The table lists the mean nearest-neighbour distance, density of states near the Fermi level and work function of 14 films that contain antimony, calculated with PBE in VASP.

```
crystal         crystal structure                     film  mean nearest-neighbour distance (Å)  DOS within 0.2 eV of the Fermi level (states/eV per atom)  work function (eV)
NiSb(10-10)             NiAs type                    3.4 Å                               2.5593                                                       1.17                4.86
CoSbS(100)                 Pmn2_1                    9.1 Å                               2.2645                                                       0.72                4.78
Rh3Ge2Sb(001)                   –  10 Å, Sb at the surface                               2.4989                                                       0.51                4.60
FeRh2Sb(100)               I4/mmm                    8.1 Å                               2.6423                                                       0.83                4.46
AuBiSb(111)                     –   8 Å, Sb at the surface                               3.0108                                                       0.53                4.46
Ga2Ni3Sb2(110)               C2/m                    7.3 Å                               2.4022                                                       0.51                4.41
Ge2SnSb3(100)                   –   9 Å, Ge at the surface                               2.9969                                                       0.52                4.38
MgPtSb(110)          half-Heusler                    6.7 Å                               2.6767                                                       0.57                4.31
SnSb(100)                   I-4m2                    9.1 Å                               3.0274                                                       0.44                4.28
MnBiSb3(110)                    –   8 Å, Bi at the surface                               2.7376                                                       0.61                4.27
SrCu2Sb2(100)              P4/nmm                    6.9 Å                               2.7757                                                       0.42                4.08
PdBiSb(001)                   P-1                   19.0 Å                               2.7900                                                       0.52                3.94
Ba4BiSb(100)                 I4mm                    8.0 Å                               3.5782                                                       0.81                2.59
Ba2Sb(100)                 I4/mmm                    5.3 Å                               3.4828                                                       1.15                2.01
```

The table shows no clear relation between the density of states near the Fermi level and the work function. The density of states near the Fermi level hardly separates NiSb(10-10) (1.17 states/eV per atom) from Ba2Sb(100) (1.15 states/eV per atom), while the work function does: 4.86 eV against 2.01 eV. The density of states near the Fermi level ranges from 0.42 states/eV per atom for SrCu2Sb2(100) up to 1.17 states/eV per atom for NiSb(10-10).